## Substitution energy and change in volume per atom of silicon-doped crystals

We ran PBE+D3(BJ) calculations in the unnamed code for 7 silicon-doped crystals. The table shows the resulting substitution energy and change in volume per atom.

| crystal | crystal structure | defect | substitution energy (eV) | change in volume (%) |
|---|---|---|---|---|
| As | Cmce | Si-doped, cell of 24 atoms | 0.616 | -1.373 |
| Al8Se7S | Cm | Si-doped, cell of 32 atoms | 1.717 | -1.231 |
| SbI3 | R-3 | Si-doped, −0.5% biaxial strain in the (0001) plane, cell of 32 atoms | 1.045 | -0.780 |
| InSe | R3m | Si-doped, cell of 28 atoms | 1.630 | -0.722 |
| SbAs7 | Pm | Si-doped, cell of 32 atoms | 0.214 | -0.638 |
| Al3Ga5Se8 | P3m1 | Si-doped, cell of 64 atoms | 1.986 | -0.439 |
| AsPO4 | Pnma | Si-doped, cell of 48 atoms | 0.921 | 0.857 |

Across the table, the substitution energy ranges from 0.214 eV for Si-doped SbAs7 to 1.986 eV for Si-doped Al3Ga5Se8. In this set, the change in volume per atom does not follow the substitution energy in any clear way. Crystals that contain selenium (3 of them) average 1.778 eV in substitution energy, the rest 0.699 eV. Defect energies are for neutral defects, with atoms exchanged with the pure elements.